A table of elastic constant C44, bulk modulus, transverse speed of sound and density for crystals that contain ruthenium

The table below lists the elastic constant C44, bulk modulus, transverse speed of sound and density of 6 crystals that contain ruthenium. All values were calculated with PET-OMat-S in UPET 0.3.1.

```
crystal	C44 (GPa)	bulk modulus (GPa)	transverse speed of sound (km/s)	density (g/cm³)
Ru4GeP (P4mm)	58.15	224.60	2.96	9.829
RuSe2 (Pa-3)	69.26	139.76	3.30	7.978
Cu3Ru (P4/mmm)	90.01	172.66	2.34	9.749
NiRhRu2 (P3m1)	92.86	250.31	3.21	11.406
Al3PtRu2 (P4/mmm)	99.17	191.67	3.12	9.557
Al5Rh4Ru (P4/m)	111.03	193.10	3.77	7.983
```

When we compare bulk modulus and density, we find that the two tend to rise together: a higher bulk modulus mostly goes with a higher density. The trend does not hold for Al5Rh4Ru and Cu3Ru. Although the bulk modulus of Al5Rh4Ru is higher (193.10 GPa compared with 172.66 GPa), its density of 7.983 g/cm³ is lower than the 9.749 g/cm³ of Cu3Ru. Among these crystals, the density is highest for NiRhRu2 and lowest for RuSe2, with values of 11.406 g/cm³ and 7.978 g/cm³ respectively.